Calculations with r2SCAN in VASP gave the surface energy, mean nearest-neighbour distance and work function of the 10 films that contain tungsten listed here.

```
crystal          crystal structure    film  surface energy (J/m²)  mean nearest-neighbour distance (Å)  work function (eV)
TaWSi(010)                    Ima2  12.0 Å                  3.189                               2.5415               3.866
Ta3WN4(100)                   Imm2   7.3 Å                  2.942                               2.1283               4.690
NbWMo(010)                    Fmm2   4.5 Å                  2.893                               2.6056               4.537
TaWN2(11-20)                 P-6m2   7.2 Å                  2.344                               2.1188               4.673
WMo(001)                      Imma   4.4 Å                  3.083                               2.5767               4.531
AgW2(001)                     Fmmm  13.9 Å                  4.045                               2.7140               5.828
WMo2Si6(001)                  C222   6.6 Å                  2.098                               2.5177               4.237
W2MoSi4Ge2(100)               Fmm2   4.6 Å                  2.013                               2.5377               4.711
WMoN2(11-20)                 P-6m2   8.5 Å                  1.944                               2.1141               4.434
W3MoSi8(010)                  Cmmm   3.9 Å                  2.550                               2.4935               4.525
```

AgW2(001) had the highest surface energy in the table (4.045 J/m²), and WMoN2(11-20) had the lowest surface energy (1.944 J/m²). As a tendency, the mean nearest-neighbour distance was larger for crystals with a higher surface energy. One exception was Ta3WN4(100): its surface energy was higher than that of W2MoSi4Ge2(100) (2.942 J/m² against 2.013 J/m²), yet its mean nearest-neighbour distance was smaller (2.1283 Å against 2.5377 Å). Averaged over the 6 crystals that contain molybdenum, the surface energy was 2.430 J/m². For the remaining crystals the mean was 3.130 J/m². The surface energy of Ta3WN4(100) (2.942 J/m²) was close to that of NbWMo(010) (2.893 J/m²). Their mean nearest-neighbour distance, however, was clearly different, at 2.1283 Å and 2.6056 Å.